# Silicon-doped crystals: distance to the site's neighbours, substitution energy and change in volume per atom

The table lists the distance to the site's neighbours, substitution energy and change in volume per atom of 9 silicon-doped crystals. All values were calculated with MACE-MPA-0 in MACE 0.3.16.

| crystal | crystal structure | defect | mean distance to neighbours (Å) | substitution energy (eV) | change in volume (%) |
|---|---|---|---|---|---|
| Nb2GaC | P6_3/mmc | Si-doped, cell of 32 atoms | 2.9869 | 0.057 | −0.702 |
| Al3CoCuIr | P4mm | Si-doped, cell of 24 atoms | 2.5208 | 0.929 | −0.355 |
| Ga3Pt5 | Cmmm | Si-doped, cell of 32 atoms | 2.7912 | 0.277 | 0.439 |
| BP | I-4m2 | Si-doped, +1.5% biaxial strain in the (001) plane, cell of 32 atoms | 2.1946 | 1.248 | 1.850 |
| AlGaAg2O4 | P-3m1 | Si-doped, cell of 32 atoms | 1.8393 | −1.801 | −1.768 |
| B2PN | Cm | Si-doped, cell of 32 atoms | 1.9661 | 1.729 | 4.565 |
| ZrAl2 | P6_3/mmc | Si-doped, cell of 36 atoms | 2.6610 | 0.167 | −0.608 |
| Cu6As2P3Br3 | R3 | Si-doped, cell of 28 atoms | 2.3726 | 0.194 | 0.256 |
| Al6C3N2 | R-3m | Si-doped, cell of 33 atoms | 2.3752 | 4.725 | 4.376 |

Of all crystals listed, Si-doped B2PN has the largest change in volume per atom (4.565 %). Si-doped AlGaAg2O4 has the smallest change in volume per atom (−1.768 %). Sorting by change in volume per atom roughly sorts the crystals by substitution energy as well. Where the change in volume per atom is larger, the substitution energy is usually higher. Compare Si-doped Ga3Pt5 with Si-doped Al3CoCuIr. The change in volume per atom is 0.439 % for Si-doped Ga3Pt5 and −0.355 % for Si-doped Al3CoCuIr. The substitution energy, however, is 0.277 eV for Si-doped Ga3Pt5 and 0.929 eV for Si-doped Al3CoCuIr, so that of Si-doped Ga3Pt5 is lower. The 3 crystals that contain gallium have a mean change in volume per atom of −0.677 %. For the others, the mean is 1.681 %. The defect energies refer to neutral defects. Atoms are taken from or given to the pure elements.